Calculated mean nearest-neighbour distance and Young's modulus of crystals that contain oxygen

In this table, 10 crystals that contain oxygen appear with their mean nearest-neighbour distance and Young's modulus. None of the numbers were measured. All were calculated with PET-MAD-S 1.6 in UPET.

```
crystal,structure,mean nearest-neighbour distance (Å),Young's modulus (GPa)
MgO,P6_3/mmc,2.0112,181
NaLiMo2O6,R32,1.9914,194
NbInS2O2,Cmmm,2.1606,138
Ba2ZrHfO6,P4/mmm,2.2638,254
SrTaNO2,C2/m,2.1181,259
HfZnO3,R3c,1.9867,213
MgZn4O5,I-4m2,1.9703,114
ZnSiO3,R3c,1.8157,379
SrW2O6,C2/m,1.9698,129
WSiGe2O8,Immm,1.8458,355
```

Between mean nearest-neighbour distance and Young's modulus there is no evident trend across the listed crystals. At the top end of the mean nearest-neighbour distance range stands Ba2ZrHfO6 with 2.2638 Å. The bottom end is ZnSiO3 with 1.8157 Å.